## Computed mean nearest-neighbour distance and band gap across sheets that contain sulfur

The table lists the mean nearest-neighbour distance and band gap of 8 sheets that contain sulfur, calculated with WC in Quantum ESPRESSO.

| crystal | mean nearest-neighbour distance (Å) | band gap (eV) |
|---|---|---|
| GeS | 2.378 | 1.28 |
| NbSeS | 2.505 | 0.00 |
| In2SeS | 2.582 | 1.73 |
| Ga2SeS | 2.397 | 2.28 |
| TaS2 | 2.462 | 0.00 |
| FeS | 2.147 | 0.00 |
| Bi2S3 | 2.771 | 1.00 |
| Al2SeS | 2.382 | 1.99 |

Within this set, the mean nearest-neighbour distance does not follow the band gap in any clear way. Bi2S3 shows the largest mean nearest-neighbour distance, 2.771 Å, while FeS shows the smallest mean nearest-neighbour distance, 2.147 Å.